Effective electron mass, formation energy and band gap of crystals of four elements

For 12 crystals of four elements, the table gives the effective electron mass, formation energy and band gap. These are calculated values, obtained with PBE+D3(BJ) in GPAW. The mean atomic mass is fixed by the composition, so it is given here without any calculation.

```
crystal	structure	electron mass (mₑ)	formation energy (eV/atom)	mean atomic mass (u)	band gap (eV)
BiSbSe2I2	P2_1/m	0.279	-0.5337	123.75	1.26
Bi4TeSe2S3	Cm	0.184	-0.3712	121.76	0.43
In4TeSe2S	Pm	0.087	-0.4510	97.11	0.36
Al2GaIn9Se12	P31m	0.100	-0.5053	87.70	0.59
WMoTeS3	Pmn2_1	0.595	-0.7692	83.93	0.63
PtSn2SeS5	P3m1	0.376	-0.4748	74.64	0.45
MgZnAsI	P3m1	0.065	-0.5293	72.88	0.56
MgSn2PbO4	I4mm	0.360	-1.5169	66.62	1.70
Ba2SnPbF8	P4mm	0.639	-3.1109	62.71	3.44
Al8Te3Se3S2	Pm	0.596	-0.5429	56.23	0.84
Ca2CdSnCl8	P4mm	0.453	-1.6723	49.57	1.90
SrCa2SnF8	P4mm	1.296	-3.3183	36.54	3.79
```

In most of the table, the formation energy falls as the effective electron mass rises, so that a larger effective electron mass tends to come with a lower formation energy. Bi4TeSe2S3 and MgZnAsI go against this. Although Bi4TeSe2S3 has the larger effective electron mass of the two (0.184 mₑ and 0.065 mₑ), its formation energy of -0.3712 eV/atom is higher than the -0.5293 eV/atom of MgZnAsI. Likewise, PtSn2SeS5 has a larger effective electron mass than BiSbSe2I2 (0.376 mₑ and 0.279 mₑ), while its formation energy is higher: -0.4748 eV/atom for PtSn2SeS5 and -0.5337 eV/atom for BiSbSe2I2.